Table of formation energy, density and volume per atom for crystals that contain hafnium

The table lists the formation energy, density and volume per atom of 10 crystals that contain hafnium, calculated with MACE-MPA-0 in MACE. The mean atomic mass was obtained from the formula of each crystal, not calculated.

| crystal | formation energy (eV/atom) | density (g/cm³) | mean atomic mass (u) | volume per atom (Å³) |
|---|---|---|---|---|
| HfCoPtSi2 (I-4m2) | -0.79 | 11.152 | 97.7 | 14.6 |
| HfTa3Si4 (Pmm2) | -0.29 | 10.662 | 104.2 | 16.2 |
| HfV3N4 (I4/mmm) | -1.17 | 8.422 | 48.4 | 9.5 |
| HfTi2CN2 (P3m1) | -1.51 | 8.239 | 52.4 | 10.6 |
| HfGeO4 (Pc) | -2.72 | 8.143 | 52.5 | 10.7 |
| BaHfAl2O6 (Imm2) | -3.07 | 6.839 | 46.6 | 11.3 |
| BaSrZrHfO6 (P4_2/m) | -3.45 | 6.670 | 59.1 | 14.7 |
| SrHf2PbS6 (Amm2) | -1.41 | 5.887 | 84.4 | 23.8 |
| HfTiGe2O6 (I4mm) | -2.39 | 5.721 | 46.8 | 13.6 |
| HfTiS4 (Cmmm) | -1.30 | 4.652 | 59.1 | 21.1 |

The largest volume per atom in the table belongs to SrHf2PbS6 (23.8 Å³), the smallest volume per atom to HfV3N4 (9.5 Å³). The mean atomic mass is usually higher where the volume per atom is larger. The trend does not hold for HfTiS4 and HfCoPtSi2, among others: HfTiS4 has the larger volume per atom of the two (21.1 Å³ against 14.6 Å³) but a lower mean atomic mass (59.1 u against 97.7 u).

Whether each of these crystals can actually be made is not settled by such calculations, and some are known only in theory.